### Calculated band gap, mean nearest-neighbour distance and density of crystals that contain oxygen

Calculated values of band gap, mean nearest-neighbour distance and density are tabulated for 9 crystals that contain oxygen. The method is PBEsol and the program Quantum ESPRESSO.

| crystal | structure | band gap (eV) | mean nearest-neighbour distance (Å) | density (g/cm³) |
|---|---|---|---|---|
| MgBe3O4 | Pm | 5.49 | 1.67 | 3.0 |
| ScInSi2O7 | C2 | 3.65 | 1.72 | 4.2 |
| MgNbVO6 | Cm | 2.55 | 1.81 | 4.2 |
| HfIn2GeO7 | Cm | 2.52 | 1.89 | 6.4 |
| NaLi3Nb4O12 | R3 | 3.30 | 1.94 | 4.6 |
| GaAgO2 | P6_3/mmc | 0.70 | 2.02 | 7.3 |
| InAu3O2 | R-3m | 0.00 | 2.10 | 10.9 |
| V4Al2CO | P-3m1 | 0.00 | 2.19 | 5.2 |
| SrCaPb2O6 | P4/mmm | 0.00 | 2.27 | 7.1 |

At 2.27 Å, the mean nearest-neighbour distance of SrCaPb2O6 is the largest in the table. That of MgBe3O4, 1.67 Å, is the smallest. The band gap tends to fall as the mean nearest-neighbour distance rises. NaLi3Nb4O12 and MgNbVO6 go against this: NaLi3Nb4O12 has the larger mean nearest-neighbour distance (1.94 Å against 1.81 Å), yet its band gap is larger (3.30 eV against 2.55 eV).

With PBEsol, calculated band gaps tend to come out smaller than those measured. Bear in mind that some of these crystals exist only on paper, and calculations like these cannot tell whether all of them can be made.